On the formation energy and volume per atom of crystals of space group I4mm

The 8 crystals of space group I4mm in the following table are characterised by their formation energy and volume per atom, each value being the result of a calculation with PET-OMat-S in UPET.

| crystal | formation energy (eV/atom) | volume per atom (Å³) |
|---|---|---|
| WSnSe5 | 0.0829 | 48.1 |
| Ta3NbGe4Bi2Sb2 | -0.0943 | 20.1 |
| InNiSi | 0.0364 | 16.4 |
| Pt3W4 | -0.0946 | 15.9 |
| W3MoSi4Ge4 | -0.1403 | 14.5 |
| Zn2Fe3RuGe2 | 0.0435 | 12.7 |
| Hf2Ti2CrN5 | -1.5094 | 10.5 |
| Ti2VW2N5 | -0.9004 | 9.8 |

The volumes per atom range from 9.8 Å³ for Ti2VW2N5 up to 48.1 Å³ for WSnSe5. The formation energy broadly follows the volume per atom, so that crystals whose volume per atom is larger tend to have a formation energy that is higher too. A departure from this tendency is seen for Ta3NbGe4Bi2Sb2 and Zn2Fe3RuGe2. Of the two, Ta3NbGe4Bi2Sb2 has the larger volume per atom, 20.1 Å³ compared with 12.7 Å³, whereas its formation energy, -0.0943 eV/atom, is lower than the 0.0435 eV/atom of Zn2Fe3RuGe2.

Calculations of this kind do not show whether all of these crystals can actually be made, and some of them exist only on paper.